Calculated values of distance to the site's neighbours, gap between filled and empty levels and change in volume per atom for 13 point defects in crystals that contain calcium follow. Method: PBE. Program: Quantum ESPRESSO 7.5.

```
crystal      crystal structure                                                               defect  mean distance to neighbours (Å)  gap between filled and empty levels (eV)  change in volume (%)
CaAlF5                    C2/c                                           Ge-doped, cell of 28 atoms                           2.0131                                      0.17                   3.7
CaCdO2                  P4/mmm  Ga-doped, +3.6% biaxial strain in the (001) plane, cell of 32 atoms                           2.1375                                      0.00                  -0.6
Na2CaOF2                P4/mmm                                           Li-doped, cell of 24 atoms                           2.1629                                      2.23                  -2.1
Ca2NCl                   P-3m1                                            O-doped, cell of 36 atoms                           2.4712                                      0.00                  -0.6
CaSnO3        cubic perovskite                                           Sc-doped, cell of 40 atoms                           2.8113                                      0.00                   0.7
Ca3BN3                  P4/mmm                                            C-doped, cell of 28 atoms                           1.4284                                      0.00                  -0.1
CaMgF4                    Cmmm                                           Li-doped, cell of 24 atoms                           2.3402                                      0.00                   2.4
CaTi2PbO6                 P4mm                                           Ba-doped, cell of 40 atoms                           2.7762                                      2.16                   0.3
CaRh2O4                 spinel                                                              6.25% F                           2.4208                                      0.13                  -0.1
SrCaTi2O6                I-42m                                           Pb-doped, cell of 40 atoms                           2.7926                                      2.13                   0.3
CaTi4Cu3O12               Im-3                                                             12.5% Fe                           1.9204                                      0.00                  -1.4
CaPtB2O6                   R-3                                                               25% Si                           1.6225                                      0.00                   3.7
Ca3TeC                   Pm-3m                                                             12.5% As                           3.4545                                      0.00                  -1.2
```

Across these crystals, change in volume per atom and distance to the site's neighbours vary without a clear connection.